Crystals of three elements: Young's modulus, elastic constant C44 and minimum optical phonon frequency

Listed below are the Young's modulus, elastic constant C44 and minimum optical phonon frequency of 11 crystals of three elements. The numbers come from calculations with PET-MAD-S 1.6 as the method and UPET as the code. The mean atomic mass in the table is not a calculated result but follows directly from the formula.

```json
[
  {"crystal": "Al3Ga2As5", "structure": "R3m", "Young's modulus (GPa)": 99.9, "mean atomic mass (u)": 59.5, "C44 (GPa)": 35, "min. optical phonon at Γ (cm⁻¹)": 45},
  {"crystal": "YTaC2", "structure": "R-3m", "Young's modulus (GPa)": 339.7, "mean atomic mass (u)": 73.5, "C44 (GPa)": 164, "min. optical phonon at Γ (cm⁻¹)": 100},
  {"crystal": "Hg4Te3Se", "structure": "I-42m", "Young's modulus (GPa)": 32.3, "mean atomic mass (u)": 158.0, "C44 (GPa)": 20, "min. optical phonon at Γ (cm⁻¹)": 25},
  {"crystal": "Al3SbAs2", "structure": "P3m1", "Young's modulus (GPa)": 87.1, "mean atomic mass (u)": 58.8, "C44 (GPa)": 31, "min. optical phonon at Γ (cm⁻¹)": 55},
  {"crystal": "Zr4AlN3", "structure": "P6_3/mmc", "Young's modulus (GPa)": 274.2, "mean atomic mass (u)": 54.2, "C44 (GPa)": 130, "min. optical phonon at Γ (cm⁻¹)": 50},
  {"crystal": "InAg2Sb", "structure": "P-6m2", "Young's modulus (GPa)": 25.0, "mean atomic mass (u)": 113.1, "C44 (GPa)": 22, "min. optical phonon at Γ (cm⁻¹)": 61},
  {"crystal": "Sc2Hf2Al3", "structure": "P6/mmm", "Young's modulus (GPa)": 147.5, "mean atomic mass (u)": 75.4, "C44 (GPa)": 59, "min. optical phonon at Γ (cm⁻¹)": 89},
  {"crystal": "ZnCdTe2", "structure": "P-4m2", "Young's modulus (GPa)": 48.5, "mean atomic mass (u)": 108.2, "C44 (GPa)": 25, "min. optical phonon at Γ (cm⁻¹)": 48},
  {"crystal": "HgZnTe2", "structure": "R3m", "Young's modulus (GPa)": 46.2, "mean atomic mass (u)": 130.3, "C44 (GPa)": 16, "min. optical phonon at Γ (cm⁻¹)": 32},
  {"crystal": "Na4LiH5", "structure": "I4/mmm", "Young's modulus (GPa)": 51.2, "mean atomic mass (u)": 10.4, "C44 (GPa)": 25, "min. optical phonon at Γ (cm⁻¹)": -212},
  {"crystal": "Ga6BSb7", "structure": "R3m", "Young's modulus (GPa)": 82.6, "mean atomic mass (u)": 91.5, "C44 (GPa)": 30, "min. optical phonon at Γ (cm⁻¹)": 29}
]
```

In most pairs of crystals, the one with the higher elastic constant C44 also has the higher Young's modulus. The tendency does not hold for InAg2Sb compared with HgZnTe2. With 22 GPa its elastic constant C44 is higher than the 16 GPa of HgZnTe2, while its Young's modulus of 25.0 GPa is lower than 46.2 GPa. The elastic constant C44 spans from 16 GPa for HgZnTe2 to 164 GPa for YTaC2.

Some entries in the phonon table may be negative. These denote imaginary frequencies, and their presence shows that the structure, as set up here, is not stable.